Lattice parameter a and density for a set of crystals with the diamond structure

For 8 crystals with the diamond structure, the lattice parameter a and density given here were calculated with r2SCAN, using VASP 6.6.1.

```json
[
  {"crystal": "Be", "a (Å)": 4.935, "density (g/cm³)": 1.0},
  {"crystal": "As", "a (Å)": 6.067, "density (g/cm³)": 4.4},
  {"crystal": "Ba", "a (Å)": 7.690, "density (g/cm³)": 4.0},
  {"crystal": "Tc", "a (Å)": 5.503, "density (g/cm³)": 7.7},
  {"crystal": "Cu", "a (Å)": 5.257, "density (g/cm³)": 5.8},
  {"crystal": "C", "a (Å)": 3.562, "density (g/cm³)": 3.5},
  {"crystal": "Te", "a (Å)": 7.158, "density (g/cm³)": 4.6},
  {"crystal": "Ru", "a (Å)": 5.420, "density (g/cm³)": 8.4}
]
```

In this table, the lattice parameter a and the density show no clear relation to each other. The lattice parameter a is largest for Ba and smallest for C, with values of 7.690 Å and 3.562 Å.